Computed density and shear modulus for crystals of space group Cm

Below are rVV10 values of density and shear modulus for 8 crystals of space group Cm, all calculated with the unnamed plane-wave code.

\begin{tabular}{lrr}
\hline
crystal & density (g/cm³) & shear modulus (GPa) \\
\hline
AsPN2F4 & 3.0 & 7 \\
Ga4Te2SeS & 4.8 & 15 \\
SnSeS & 5.0 & 18 \\
Ge7SnSe8 & 5.1 & 15 \\
AsP3Te6 & 5.4 & 15 \\
Bi2TeSe2 & 7.2 & 16 \\
W4TeSe7 & 8.9 & 33 \\
W4Te5Se3 & 9.0 & 29 \\
\hline
\end{tabular}

AsPN2F4 sits at the bottom of the density range with 3.0 g/cm³, and W4Te5Se3 at the top with 9.0 g/cm³. Across the table, a higher shear modulus and a higher density generally occur together. Compared with AsP3Te6, SnSeS has a higher shear modulus (18 GPa versus 15 GPa) and yet a lower density (5.0 g/cm³ versus 5.4 g/cm³).